For 13 crystals that contain bismuth, the minimum direct gap, Young's modulus and bulk modulus were computed with VASP using PBEsol. The values are collected in the table below. Unlike the other columns, the mean atomic mass requires no calculation, since it is fixed by the formula.

```
crystal     structure  minimum direct gap (eV)  Young's modulus (GPa)  mean atomic mass (u)  bulk modulus (GPa)
ZrTiCo2Bi2      P-4m2                      1.0                 161.89                 112.5                 135
Sr2CaBi2        P-3m1                      0.1                  34.16                 126.7                  30
Cs3BiSbBr9       P3m1                      2.1                  15.88                 103.5                  12
TlBiTe2          R-3m                      0.2                  52.35                 167.1                  35
NaBiTeSe          R3m                      1.3                  47.36                 109.6                  33
Ca3BiN          Pm-3m                      0.3                 117.84                  68.6                  59
Sr6BiSbN2       Fm-3m                      0.2                  95.48                  88.4                  49
LuAl2BiO6       Fm-3m                      2.5                 337.13                  53.4                 213
BiCN2F           Cmcm                      1.5                 104.25                  53.6                  76
NaTi2BiO6       Fm-3m                      1.7                 246.93                  42.4                 192
BiF3        ReO3 type                      3.0                  64.08                  66.5                  69
Li9BiSb2         Immm                      0.7                  62.14                  42.9                  33
Sr3BiN          Pm-3m                      0.2                  93.03                  97.2                  48
```

Broadly speaking, Young's modulus and bulk modulus move together: the crystals whose Young's modulus is higher mostly show a higher bulk modulus. Counter to this trend, the Young's modulus of Sr6BiSbN2 (95.48 GPa) is higher than that of BiF3 (64.08 GPa), and yet the bulk modulus of Sr6BiSbN2 (49 GPa) is lower than that of BiF3 (69 GPa). The Young's modulus ranges from 15.88 GPa for Cs3BiSbBr9 to 337.13 GPa for LuAl2BiO6.

Some of the crystals considered here exist only on paper. The calculations say nothing about whether each can be made.